Results: band gap, elastic constant C12, elastic constant C13 and maximum zone-centre phonon frequency without LO shift of crystals of space group P-42m

This page collects the band gap, elastic constant C12, elastic constant C13 and maximum zone-centre phonon frequency without LO shift of 6 crystals of space group P-42m, as calculated with LDA in CP2K 2026.2. Band gaps calculated with LDA are usually smaller than measured ones. Whether all of these crystals can be made is not something these calculations show. Some of them have only ever been modelled.

| crystal | band gap (eV) | C12 (GPa) | C13 (GPa) | max. phonon at Γ, no LO shift (cm⁻¹) |
|---|---|---|---|---|
| Al4Bi2SbAs | 0.57 | 40.85 | 40 | 348.88 |
| Al4SbAsP2 | 0.55 | 55.63 | 55 | 405.27 |
| Si5GeSn2 | 0.31 | 51.06 | 51 | 445.37 |
| Ga4SbAsP2 | 0.25 | 53.20 | 53 | 342.25 |
| Ga2InSbN4 | 0.00 | 116.54 | 121 | 578.08 |
| In4SbAsP2 | 0.00 | 47.87 | 48 | 301.64 |

Ranked by elastic constant C13, the crystals appear in precisely the order they take when ranked by elastic constant C12. Ga2InSbN4 has the highest elastic constant C13 in the table, at 121 GPa, while Al4Bi2SbAs has the lowest elastic constant C13, at 40 GPa. The elastic constant C13 decreases step by step along Al4SbAsP2 55 GPa, Ga4SbAsP2 53 GPa, In4SbAsP2 48 GPa, in which one element is replaced by the one below it in the same group.